## Table of work function and surface energy for films with (110) faces that contain antimony

For 15 films with (110) faces that contain antimony, the work function and surface energy listed here were obtained from calculations with PBEsol, carried out in GPAW.

```
crystal         crystal structure    film  work function (eV)  surface energy (J/m²)
LiMgSb(110)          half-Heusler  20.1 Å                 2.8                  0.392
LaSb(110)               rock salt   9.1 Å                 3.6                  1.028
LuNiSb(110)          half-Heusler   8.7 Å                 3.7                  1.532
ScNi2Sb(110)              Heusler   8.7 Å                 3.8                  1.230
ScNiSb(110)          half-Heusler   6.4 Å                 4.1                  1.609
MgAgSb(110)          half-Heusler  11.4 Å                 4.2                  0.742
GeSnSb2(110)                I-42d   5.7 Å                 4.4                  0.258
MnNiSb(110)          half-Heusler   8.2 Å                 4.4                  1.453
TaMo2SbN2(110)               P4mm   8.7 Å                 4.5                  1.301
CoAuSb4(110)                 P2/m   9.5 Å                 4.5                  0.681
CdAgSb(110)          half-Heusler  11.6 Å                 4.6                  0.649
MnPtSb(110)          half-Heusler   6.5 Å                 4.6                  1.236
MnCo2Sb(110)              Heusler   8.4 Å                 4.6                  1.564
ZnNiSb(110)          half-Heusler  10.3 Å                 4.6                  1.094
GaSb(110)             zinc blende   6.5 Å                 4.7                  0.586
```

The values of the work function and those of the surface energy vary independently of one another, as far as this table shows. Of the crystals in the table, GaSb(110) has the largest work function, at 4.7 eV, and LiMgSb(110) the smallest, at 2.8 eV.